Minimum direct gaps for a set of crystals of four elements

We consider 11 crystals of four elements. Their minimum direct gaps, given in the table, are results of HSE12s calculations carried out in VASP. Before these calculations, the structures were relaxed with a different method, PBEsol. The mean atomic mass in the table is not a result of the calculations. It follows directly from the chemical formula.

\begin{tabular}{lrrr}
\hline
crystal & structure & minimum direct gap (eV) & mean atomic mass (u) \\
\hline
ZrWMoO8 & Cm & 4.473 & 45 \\
Al2GaInN4 & R3m & 2.337 & 37 \\
Al2GaInP4 & R3m & 2.252 & 45 \\
LiInCd2Se4 & I-42m & 2.225 & 83 \\
NaInCd2Se4 & I-42m & 2.015 & 85 \\
InCd2AgSe4 & I-42m & 1.318 & 95 \\
InCd2CuSe4 & I-42m & 1.214 & 90 \\
Cu2HgSnS4 & I-4 & 0.867 & 72 \\
InCd2AuSe4 & I-42m & 0.710 & 107 \\
Cu2HgSnSe4 & I-4 & 0.418 & 95 \\
Cu2HgSnTe4 & I-4 & 0.407 & 120 \\
\hline
\end{tabular}

The minimum direct gap ranges from 0.407 eV for Cu2HgSnTe4 to 4.473 eV for ZrWMoO8. A general tendency may be observed here: the larger the minimum direct gap, the lower, as a rule, the mean atomic mass. One exception is NaInCd2Se4. Its minimum direct gap of 2.015 eV exceeds the 0.867 eV of Cu2HgSnS4, while its mean atomic mass, at 85 u, is higher than that of Cu2HgSnS4, at 72 u. The minimum direct gap decreases steadily along Cu2HgSnS4 0.867 eV, Cu2HgSnSe4 0.418 eV, Cu2HgSnTe4 0.407 eV, where one element is replaced by the next one down its group.